# Calculated electron affinity, minimum direct gap and ionisation energy for films with (010) faces

Below are the calculated electron affinity, minimum direct gap and ionisation energy of 16 films with (010) faces. The calculations used LDA as implemented in VASP. Structural relaxation was carried out in advance with PBE, and the values were calculated for those structures.

| crystal | crystal structure | film | electron affinity (eV) | minimum direct gap (eV) | ionisation energy (eV) |
|---|---|---|---|---|---|
| YTaO4(010) | P2/c | 16.6 Å | 3.884 | 4.1 | 7.865 |
| ZrHfO4(010) | P2_1/m | 7.2 Å | 2.854 | 3.5 | 6.333 |
| TiO2(010) | Pnma | 3.8 Å | 4.702 | 3.5 | 8.131 |
| KYC4(010) | C2/m | 9.7 Å | 3.430 | 2.4 | 5.744 |
| ZrO2(010) | P2_1/c | 7.9 Å | 1.904 | 2.2 | 4.073 |
| NbVO5(010) | Cm | 7.5 Å | 5.435 | 2.0 | 7.356 |
| BiSeI(010) | Pnma | 8.4 Å | 4.138 | 1.9 | 5.956 |
| Zn2CdSe2S(010) | Cm | 8.1 Å | 4.412 | 1.6 | 6.028 |
| Ge2N2O(010) | Cmc2_1 | 8.8 Å | 5.295 | 1.6 | 6.889 |
| ScInS3(010) | Cm | 7.6 Å | 5.212 | 1.4 | 6.582 |
| YScInN3(010) | – | 7 Å, Y at the surface | 3.145 | 1.3 | 4.248 |
| Ge2TeS(010) | Cm | 4.0 Å | 4.237 | 1.2 | 5.194 |
| Sn2Sb2Se5(010) | Cm | 11.8 Å | 4.117 | 0.9 | 4.995 |
| GeSnO4(010) | Cmmm | 13.3 Å | 6.987 | 0.8 | 7.773 |
| Ge2SnTe3(010) | Cm | 6.5 Å | 4.539 | 0.7 | 5.066 |
| Ba2Sn(010) | Pnma | 11.4 Å | 2.474 | 0.2 | 2.656 |

Crystals with a larger electron affinity tend to have a higher ionisation energy as well, though not in every case. A departure from this pattern is seen for Ge2SnTe3(010) and YTaO4(010). Their electron affinities are 4.539 eV and 3.884 eV, so Ge2SnTe3(010) has the larger electron affinity, but the ionisation energies are 5.066 eV and 7.865 eV, so the ionisation energy of Ge2SnTe3(010) is lower.

The comparison of Ge2TeS(010) with ZrHfO4(010) also runs against the tendency. The electron affinity of Ge2TeS(010) is larger (4.237 eV versus 2.854 eV), but its ionisation energy is lower (5.194 eV versus 6.333 eV). The mean electron affinity is 5.264 eV for the 4 crystals that contain germanium and 3.809 eV for all other entries.